The table lists the maximum atomic spin moment and maximum gap near the Fermi level of 14 point defects in crystals that contain oxygen, calculated with vdW-DF in SIESTA. The geometries come from an earlier relaxation with PBE.

| crystal | crystal structure | defect | max. spin moment of an atom (μB) | max. gap near the Fermi level (eV) |
|---|---|---|---|---|
| InFeO3 | R32 | Co-doped, cell of 40 atoms | 3.81 | 0.4 |
| Li2MgMn3O8 | R-3m | Li-on-Mn antisite, cell of 28 atoms | 2.76 | 0.2 |
| Ca4Al6O13 | I-43m | N-doped, cell of 46 atoms | 0.91 | 2.9 |
| TiWBi2O8 | C2 | 6.25% N | 0.75 | 1.1 |
| LaYTa2O8 | P2 | W-doped, cell of 24 atoms | 0.67 | 2.9 |
| In2O3 | R-3c | In vacancy, cell of 29 atoms | 0.58 | 0.8 |
| AuAsO4 | C2/c | Au vacancy, cell of 35 atoms | 0.55 | 0.9 |
| MgZnO2 | P3m1 | Mg vacancy (site 3 of 3), cell of 35 atoms | 0.41 | 2.0 |
| Si3GeO8 | C2/m | Ag-doped, cell of 36 atoms | 0.35 | 2.6 |
| ZnSnO3 | C2/m | Al-doped, cell of 30 atoms | 0.35 | 1.0 |
| Na2WO4 | spinel | V-doped, cell of 28 atoms | 0.26 | 3.8 |
| CaLa2SnO6 | R-3 | Bi-doped, cell of 40 atoms | 0.16 | 2.0 |
| ZrHfSi2O8 | I-4 | Ga-doped, cell of 24 atoms | 0.11 | 4.2 |
| La5YO9 | P3m1 | Ba-doped, cell of 45 atoms | 0.08 | 4.0 |

There is a tendency for the maximum atomic spin moment to be smaller where the maximum gap near the Fermi level is larger. N-doped Ca4Al6O13 and Al-doped ZnSnO3 run against this tendency. N-doped Ca4Al6O13 has the larger maximum gap near the Fermi level of the two (2.9 eV against 1.0 eV), yet its maximum atomic spin moment is larger (0.91 μB against 0.35 μB). Another counterexample is W-doped LaYTa2O8. Although its maximum gap near the Fermi level (2.9 eV) is larger than that of the Mg vacancy in MgZnO2 (2.0 eV), its maximum atomic spin moment (0.67 μB) is larger than that of the Mg vacancy in MgZnO2 (0.41 μB). Co-doped InFeO3 shows the largest maximum atomic spin moment, 3.81 μB. At the other end, Ba-doped La5YO9 has the smallest maximum atomic spin moment, 0.08 μB.